## Table of volume per atom and density: crystals of space group Imm2 that contain sulfur

We calculated volume per atom and density for 15 crystals of space group Imm2 that contain sulfur with r2SCAN+D3(BJ), running the unnamed code. The values follow. The mean atomic mass column follows directly from each formula.

| crystal | volume per atom (Å³) | density (g/cm³) | mean atomic mass (u) |
|---|---|---|---|
| Hg3SeS2 | 26.73 | 7.713 | 124.14 |
| LiIn2BiSeS | 28.02 | 5.497 | 92.77 |
| Cd3SeS2 | 26.07 | 5.098 | 80.05 |
| Ag2GeTeS2 | 24.79 | 5.359 | 80.02 |
| Zn4CdSe4S | 22.83 | 5.250 | 72.19 |
| TaWMo2S8 | 18.23 | 6.173 | 67.76 |
| ReMo3S8 | 17.83 | 5.669 | 60.88 |
| WMo3S8 | 17.92 | 5.624 | 60.68 |
| TaMo3S8 | 18.21 | 5.512 | 60.44 |
| NbWMo2S8 | 18.22 | 5.508 | 60.43 |
| VWMo2S8 | 17.66 | 5.354 | 56.93 |
| Mg4CdSe4S | 25.63 | 3.613 | 55.76 |
| NbMo3S8 | 18.19 | 4.849 | 53.10 |
| Nb3MoS8 | 19.15 | 4.561 | 52.60 |
| VMo3S8 | 17.61 | 4.677 | 49.61 |

Broadly, volume per atom rises with mean atomic mass. ReMo3S8 and Nb3MoS8 go against this tendency. The mean atomic mass of ReMo3S8 is 60.88 u and that of Nb3MoS8 is 52.60 u, but the volume per atom of ReMo3S8, 17.83 Å³, is smaller than that of Nb3MoS8, 19.15 Å³. The largest volume per atom is that of LiIn2BiSeS, at 28.02 Å³, and the smallest is that of VMo3S8, at 17.61 Å³.